Using PBEsol in GPAW 26.7.0 with local orbitals, we obtain the surface energy and work function of 10 films with (10-10) faces. The table below lists the results.

\begin{tabular}{lrrrr}
\hline
crystal & crystal structure & film & surface energy (J/m²) & work function (eV) \\
\hline
PtTe2(10-10) & CdI2 type & 10.5 Å & 0.792 & 4.9 \\
TaN(10-10) & NiAs type & 10.0 Å & 2.681 & 4.4 \\
PdBi(10-10) & NiAs type & 11.1 Å & 0.898 & 4.3 \\
MnBi(10-10) & NiAs type & 11.0 Å & 0.881 & 4.3 \\
Ta2GaC(10-10) & P6\_3/mmc & 13.4 Å & 3.194 & 4.3 \\
In3Sb2As(10-10) & P-3m1 & 10.6 Å & 0.611 & 4.3 \\
Cd(10-10) & hcp & 10.2 Å & 0.721 & 4.3 \\
CoSn(10-10) & P6/mmm & 10.5 Å & 1.876 & 4.2 \\
Sn3Te2Se(10-10) & P-3m1 & 3.8 Å & 0.620 & 4.1 \\
Ga2InTl3C3(10-10) & P-62m & 10.7 Å & 1.085 & 3.7 \\
\hline
\end{tabular}

The work function is largest for PtTe2(10-10), at 4.9 eV, and smallest for Ga2InTl3C3(10-10), at 3.7 eV. Comparing the surface energy with the work function, we see no consistent pattern in this table.